### Calculated maximum gap near the Fermi level and maximum atomic spin moment for tin-doped crystals

Calculations with HSE06 in VASP gave maximum gap near the Fermi level and maximum atomic spin moment for 12 tin-doped crystals, as tabulated below. All structures had been relaxed with r2SCAN before these calculations.

```
crystal,crystal structure,defect,max. gap near the Fermi level (eV),max. spin moment of an atom (μB)
LiNbO3,R-3,"Sn-doped, cell of 40 atoms",4.46,0.24
TiAl2O5,Cmcm,"Sn-doped, cell of 48 atoms",4.09,0.78
ScAl2GaO6,R3,"Sn-doped, cell of 40 atoms",3.59,0.36
MnNiF6,R-3,"Sn-doped, cell of 32 atoms",3.45,2.96
AlAgSiO4,I-4,"Sn-doped, cell of 35 atoms",2.35,0.27
InS,–,"Sn-doped, sheet, cell of 36 atoms",1.75,0.12
CdGeP2,I-42d,"Sn-doped, cell of 32 atoms",1.61,0.29
AlInAsP,P3m1,"Sn-doped, cell of 36 atoms",1.16,0.19
Ag3SeNO3,R3c,"Sn-doped, cell of 32 atoms",0.89,0.31
AlIn3Se4,–,"Sn-doped, sheet, cell of 24 atoms",0.82,0.16
PtS,P4_2/mmc,"Sn-doped, cell of 32 atoms",0.48,0.31
CdSe,wurtzite,"Sn-doped, cell of 36 atoms",0.35,0.53
```

Knowing maximum atomic spin moment gives no clear indication of maximum gap near the Fermi level for these crystals.